The rows hold 15 crystals that contain selenium. Their volume per atom and band gap are calculated values, obtained with SCAN in GPAW 26.7.0. The mean atomic mass is not a calculated result. It follows from the formula.

```
crystal        structure  mean atomic mass (u)  volume per atom (Å³)  band gap (eV)
LiAlSe2            I-42d                  48.0                  23.1           3.52
MgSe         zinc blende                  51.6                  26.2           3.32
Li2Al2TeSe3           C2                  54.0                  24.7           3.11
Sr2SeS            P4/mmm                  71.6                  29.1           2.78
Ca2SeS            P4/mmm                  47.8                  24.6           2.66
Ba2SeS            P4/mmm                  96.4                  35.1           2.39
BaSe           rock salt                 108.2                  36.8           2.32
CaMgSe2           P4/mmm                  55.6                  23.5           1.95
ZnSe              P6_222                  72.2                  20.4           1.18
ZnCr2Se4          spinel                  69.3                  20.7           0.58
AlCdCuHgSe4          I-4                  89.9                  24.9           0.40
TaSe4             P4/mcc                  99.4                  22.6           0.00
YSe            rock salt                  83.9                  23.8           0.00
GeSnSe2           P4/mmm                  87.3                  24.6           0.00
HgSe         zinc blende                 139.8                  29.1           0.00
```

Going down a group gives Ca2SeS 2.66 eV, Sr2SeS 2.78 eV, Ba2SeS 2.39 eV. The band gap does not keep to one direction. Band gap and mean atomic mass run in opposite directions, as a rule. A larger band gap mostly comes with a lower mean atomic mass.

Compare BaSe with YSe. The band gap is 2.32 eV for BaSe and 0.00 eV for YSe. The mean atomic mass is 108.2 u and 83.9 u. So BaSe has the larger band gap and yet the higher mean atomic mass. The crystals that contain sulfur, 3 of them, have a mean band gap of 2.61 eV. For those that do not, it is 1.36 eV.